Below are the work function, band gap, density of states near the Fermi level and mean nearest-neighbour distance of 10 single layers that contain oxygen. All values were calculated with PBE, using CP2K.

| crystal | work function (eV) | band gap (eV) | DOS within 0.2 eV of the Fermi level (states/eV per atom) | mean nearest-neighbour distance (Å) |
|---|---|---|---|---|
| NbVO4 | 7.5 | 0.0 | 0.57 | 1.967 |
| V2CO2 | 6.7 | 0.0 | 0.35 | 1.978 |
| IrO2 | 6.6 | 0.0 | 0.85 | 2.024 |
| NbW3O8 | 7.3 | 0.0 | 0.11 | 2.031 |
| NbWO4 | 7.1 | 0.0 | 0.33 | 2.032 |
| NiClO | 5.9 | 0.0 | 0.77 | 2.058 |
| Nb2CO2 | 5.9 | 0.0 | 0.20 | 2.125 |
| TiClO | 5.3 | 0.0 | 0.55 | 2.154 |
| TaNbSe2O2 | 5.9 | 0.0 | 0.47 | 2.260 |
| Sc4CCl4O | 4.5 | 0.0 | 0.32 | 2.399 |

Crystals with a larger work function mostly have a smaller mean nearest-neighbour distance. Compare NbW3O8 with V2CO2: the work function is 7.3 eV and 6.7 eV, so NbW3O8 has the larger work function. The mean nearest-neighbour distance of NbW3O8 (2.031 Å) is nevertheless larger than that of V2CO2 (1.978 Å).

Likewise, NbWO4 has a larger work function than IrO2 (7.1 eV vs. 6.6 eV) and nevertheless a larger mean nearest-neighbour distance (2.032 Å vs. 2.024 Å). In the table, Sc4CCl4O has the largest mean nearest-neighbour distance, at 2.399 Å, and NbVO4 has the smallest mean nearest-neighbour distance, at 1.967 Å.